The numbers below are calculated, not measured. They give mean nearest-neighbour distance, elastic constant C33 and Poisson's ratio for 11 crystals of space group P6_3/mmc, from PET-OMat-S runs in UPET.

```
crystal   mean nearest-neighbour distance (Å)  C33 (GPa)  Poisson's ratio
Nb4GeC3                                 2.289     388.57             0.26
Zr2RuC                                  2.437     329.16             0.34
Cr3Sn                                   2.465     274.84             0.32
Al3Rh                                   2.523     262.67             0.33
Ti2SnB                                  2.412     231.70             0.23
Hf3Ta2Si                                2.650     210.36             0.31
YCrGe3                                  2.597     161.70             0.44
ZrCuPb                                  2.812     126.24             0.29
Na3Bi                                   3.208      37.80             0.26
Na2SnPb                                 3.166      33.89             0.42
CaLi2                                   3.252      20.97             0.36
```

Nb4GeC3 has the smallest mean nearest-neighbour distance here, 2.289 Å. At the other end is CaLi2, with 3.252 Å. Elastic constant C33 and mean nearest-neighbour distance tend to go opposite ways. Where the elastic constant C33 is higher, the mean nearest-neighbour distance is usually smaller. Compare Cr3Sn with Ti2SnB. Cr3Sn has a higher elastic constant C33 (274.84 GPa against 231.70 GPa). Its mean nearest-neighbour distance, though, is larger: 2.465 Å against 2.412 Å.